Table of band gap, elastic constant C13 and elastic constant C33 for crystals with the wurtzite structure that contain nitrogen

All entries in the table come from r2SCAN calculations in VASP 6.6.1 and give the band gap, elastic constant C13 and elastic constant C33 of 6 crystals with the wurtzite structure that contain nitrogen.

```
crystal,band gap (eV),C13 (GPa),C33 (GPa)
BN,5.722,59,1064.47
TaN,0.000,217,550.15
LaN,1.487,83,86.67
AcN,0.345,70,78.84
VN,0.000,208,528.12
WN,0.000,257,684.53
```

A larger band gap mostly goes with a lower elastic constant C13, though not in every case. LaN runs against this trend: its band gap is larger than that of AcN (1.487 eV against 0.345 eV), yet its elastic constant C13 is higher (83 GPa against 70 GPa).